### Crystals of space group P-3m1: electron mean free path at 300 K, minimum optical phonon frequency and volume per atom

For 11 crystals of space group P-3m1, the electron mean free path at 300 K, minimum optical phonon frequency and volume per atom below were calculated with r2SCAN in the unnamed code.

| crystal | electron mean free path at 300 K (nm) | min. optical phonon at Γ (cm⁻¹) | volume per atom (Å³) |
|---|---|---|---|
| HfTa2C3 | 5.5 | 101.20 | 11.515 |
| Hf2TiC3 | 20.8 | 120.46 | 11.727 |
| TaVC2 | 3.5 | 128.22 | 10.575 |
| Ti2TaC2N | 5.2 | 145.99 | 10.268 |
| TaW2 | 22.4 | 152.90 | 16.454 |
| HfTi2C2N | 9.3 | 158.90 | 10.702 |
| ZrTi2N3 | 3.9 | 165.44 | 10.343 |
| TaMo2 | 17.9 | 166.15 | 16.308 |
| WMo2 | 14.5 | 182.32 | 15.738 |
| VWC2 | 2.8 | 188.45 | 9.946 |
| Al3Ni2 | 31.2 | 208.31 | 13.515 |

As a tendency, the volume per atom is larger where the electron mean free path at 300 K is longer. Hf2TiC3 breaks this tendency: its electron mean free path at 300 K is longer than that of WMo2 (20.8 nm against 14.5 nm), yet its volume per atom is smaller (11.727 Å³ against 15.738 Å³). Likewise, Ti2TaC2N has a longer electron mean free path at 300 K than TaVC2, 5.2 nm compared with 3.5 nm, and still its volume per atom is smaller, 10.268 Å³ compared with 10.575 Å³. Averaged over the 6 crystals that contain carbon, the electron mean free path at 300 K is 7.9 nm, against 18.0 nm for the others. Of these, Al3Ni2 has the longest electron mean free path at 300 K (31.2 nm) and VWC2 the shortest electron mean free path at 300 K (2.8 nm).